On the ionisation energy and electron affinity of films that contain silicon

Calculations with LDA in GPAW 26.7.0 yield the ionisation energy and electron affinity of 9 films that contain silicon, which the table collects. Before these calculations, the structures were relaxed with PBE.

| crystal | crystal structure | film | ionisation energy (eV) | electron affinity (eV) |
|---|---|---|---|---|
| SnSiO4(010) | Cmmm | 13.0 Å | 7.507 | 6.30 |
| Si3N4(0001) | P6_3/m | 7.3 Å | 6.045 | 4.19 |
| SiC(110) | zinc blende | 4.6 Å, H-capped | 5.402 | 2.81 |
| VNiSi(110) | half-Heusler | 7.8 Å | 5.050 | 5.03 |
| SiGe(010) | Amm2 | 5.9 Å, H-capped | 4.805 | 3.49 |
| HfVSi4(010) | Amm2 | 7.1 Å | 4.781 | 4.75 |
| SiSn(100) | Pmm2 | 10.7 Å, H-capped | 4.503 | 3.72 |
| TiPtSiGe(100) | Pmn2_1 | 3.7 Å | 4.383 | 4.31 |
| TiPtSi2(100) | Pmn2_1 | 3.6 Å | 4.080 | 4.06 |

The electron affinity ranges from 2.81 eV for SiC(110) to 6.30 eV for SnSiO4(010). Between electron affinity and ionisation energy, the values in the table reveal no clear connection.